Here are 10 point defects in crystals that contain tellurium with their change in volume per atom, density of states near the Fermi level and distance to the site's neighbours. The values come from PBE+D3(BJ) calculations run in VASP 6.6.1.

```
crystal    crystal structure                                                              defect  change in volume (%)  DOS within 0.4 eV of the Fermi level (states/eV per atom)  mean distance to neighbours (Å)
BiSbTe3                   Cm                                                            16.7% As                −4.627                                                       0.24                            2.796
HfTeS                   P3m1                                          Bi-doped, cell of 27 atoms                −0.436                                                       0.29                            3.060
Pt2Te2SeS               P3m1                                           P-doped, cell of 24 atoms                −0.310                                                       0.27                            2.475
CuTe                    Pmmn                                                            12.5% Bi                −0.108                                                       0.39                            2.804
HfWTe2S2               P-6m2                                          Cl-doped, cell of 24 atoms                 0.151                                                       0.38                            3.308
NbWTe2Se2               P3m1                                          Ta-doped, cell of 24 atoms                 0.202                                                       0.44                            2.673
Sn2Te2SeS               P3m1                                                            12.5% Bi                 0.883                                                       0.45                            2.826
IrTe2                   C2/m                  25% Al, +0.75% biaxial strain in the (11-20) plane                 1.592                                                       0.51                            2.760
Sn2TeSeS2               P3m1  Sb-doped, −2% biaxial strain in the (0001) plane, cell of 24 atoms                 2.162                                                       0.30                            2.963
NbWTeS3                 P3m1                                          In-doped, cell of 24 atoms                 6.189                                                       0.61                            2.600
```

In-doped NbWTeS3 has the highest density of states near the Fermi level in the table at 0.61 states/eV per atom, and BiSbTe3 with 16.7% As the lowest at 0.24 states/eV per atom. As a rule, though with exceptions, the change in volume per atom is larger where the density of states near the Fermi level is higher. Compare Ta-doped NbWTe2Se2 and Sb-doped Sn2TeSeS2: Ta-doped NbWTe2Se2 has a density of states near the Fermi level of 0.44 states/eV per atom and Sb-doped Sn2TeSeS2 one of 0.30 states/eV per atom, so Ta-doped NbWTe2Se2 has the higher density of states near the Fermi level. Its change in volume per atom is smaller, though: 0.202 % for Ta-doped NbWTe2Se2, 2.162 % for Sb-doped Sn2TeSeS2. Mean density of states near the Fermi level: 0.48 states/eV per atom for the 3 crystals that contain tungsten, 0.35 states/eV per atom for all others.